**Table of bulk modulus, band gap and volume per atom for crystals that contain gallium**

The table below lists the bulk modulus, band gap and volume per atom of 16 crystals that contain gallium, as calculated with PBEsol in the unnamed plane-wave code.

```
crystal              bulk modulus (GPa)  band gap (eV)  volume per atom (Å³)
AlGaIn2As2P2 (Fmm2)                  69            0.7                  24.0
Sc2ZnGa (P4/mmm)                     86            0.0                  18.0
Sc4GaN5 (R-3m)                      215            0.3                  10.8
AlGa2AsN2 (C222_1)                  130            0.9                  14.2
GaIn3As3P (Amm2)                     61            0.0                  26.1
Ga3SbAsP (P3m1)                      65            0.0                  23.7
GaAuPdSb (P3m1)                     112            0.0                  19.5
GaCuS2 (R-3m)                        77            0.4                  19.0
GaN (rock salt)                     232            0.5                   9.4
ThGa2Ru2 (I4/mmm)                   152            0.0                  17.8
ScGaP2O8 (P-4)                       17            5.0                  17.2
AlGa5As5P (P3m1)                     72            0.6                  22.2
Ga4PN3 (P-43m)                      147            0.0                  13.3
Ga3InP4 (Cm)                         79            1.0                  21.4
Al2Ga4P3N3 (Pm)                     114            0.0                  15.2
GaIn3Sb3P (R3m)                      49            0.0                  30.6
```

Of the crystals listed, GaIn3Sb3P has the largest volume per atom, 30.6 Å³, and GaN has the smallest volume per atom, 9.4 Å³. The volumes per atom roughly run against the bulk moduli, with the smaller volumes per atom found mostly among the crystals of higher bulk modulus. This does not hold for AlGa5As5P compared with ScGaP2O8. With a higher bulk modulus, 72 GPa versus 17 GPa, AlGa5As5P nonetheless has a larger volume per atom, 22.2 Å³ versus 17.2 Å³. The 5 crystals that contain nitrogen have a mean volume per atom of 12.6 Å³, against 21.8 Å³ for the rest. Calculations of this kind do not show whether all of these crystals can be made, and some of them exist only on paper.